The gap between filled and empty levels and maximum atomic spin moment given here for 6 point defects in crystals that contain molybdenum are calculated values, obtained with LDA in SIESTA. Before the present calculations, all structures had been relaxed using rVV10.

```
crystal,crystal structure,defect,gap between filled and empty levels (eV),max. spin moment of an atom (μB)
W4MoS10,Cm,"Mo-on-S antisite (site 2 of 10), cell of 30 atoms",0.135,1.7
WMoSe4,Pmma,"Mo-on-Se antisite (next to 2 Mo and 1 W), cell of 24 atoms",0.000,1.6
Mo2TeSeS2,P3m1,"Mo-on-Te antisite, cell of 24 atoms",0.000,1.4
WMo3O12,Pm,4.17% P,0.032,0.5
WMo3Te6Se2,P3m1,"Sb-doped, cell of 48 atoms",0.000,0.2
WMo3Te8,P-6m2,"Te vacancy (site 1 of 4), cell of 35 atoms",0.183,0.6
```

With 1.7 μB, the maximum atomic spin moment of the Mo-on-S antisite in W4MoS10 is the largest in the table. That of Sb-doped WMo3Te6Se2, 0.2 μB, is the smallest. The maximum atomic spin moment shows no clear dependence on the gap between filled and empty levels among these crystals.